### Change in volume per atom and substitution energy of point defects in crystals that contain zirconium

The change in volume per atom and substitution energy shown below were not measured but calculated, with PET-OMat-S in UPET, for 12 point defects in crystals that contain zirconium.

| crystal | crystal structure | defect | change in volume (%) | substitution energy (eV) |
|---|---|---|---|---|
| ZrHfC | Pmn2_1 | Mo-doped, cell of 24 atoms | -1.839 | 0.6 |
| ZrTi2PdSi4 | Pm | Co-doped, cell of 32 atoms | -1.682 | 0.2 |
| ZrC | rock salt | Ti-doped, cell of 32 atoms | -1.247 | 0.6 |
| ZrCd2 | cubic Laves | Au-doped, cell of 24 atoms | -0.690 | -0.5 |
| ZrN | I4/mmm | W-doped, −0.75% biaxial strain in the (001) plane, cell of 32 atoms | -0.605 | 3.8 |
| Zr3Ta3Mo2Si4 | Amm2 | Mn-doped, cell of 24 atoms | -0.417 | 0.8 |
| Zr2Hf2Si4Se3S | I4mm | Ni-doped, cell of 48 atoms | -0.357 | 0.6 |
| Zr2HfTiO8 | C222 | Sb-doped, cell of 36 atoms | -0.256 | 6.9 |
| ZrTiPt2Si2 | Pmn2_1 | Ga-doped, cell of 24 atoms | 0.749 | 0.7 |
| Zr2HfCN2 | P3m1 | Sn-doped, cell of 24 atoms | 2.142 | 6.0 |
| ZrTiO4 | I-4m2 | Y-doped, cell of 30 atoms | 2.254 | 1.7 |
| ZrSiO4 | I4_1/amd | Bi-doped, cell of 48 atoms | 3.852 | 8.8 |

Reading down the column, we find that the substitution energy is highest for Bi-doped ZrSiO4, at 8.8 eV, and lowest for Au-doped ZrCd2, at -0.5 eV. The substitution energy and the change in volume per atom generally go up together here: where the substitution energy is higher, the change in volume per atom is usually larger too. Not every pair follows the trend, however. Mo-doped ZrHfC has a higher substitution energy than Au-doped ZrCd2, with 0.6 eV compared with -0.5 eV, but its change in volume per atom of -1.839 % is smaller than the -0.690 % of Au-doped ZrCd2. Averaged over the 3 crystals that contain oxygen, the substitution energy is 5.8 eV. For all the other crystals, the average is 1.4 eV. In this example the defects carry no charge, and their energies are for atoms exchanged with the pure elements.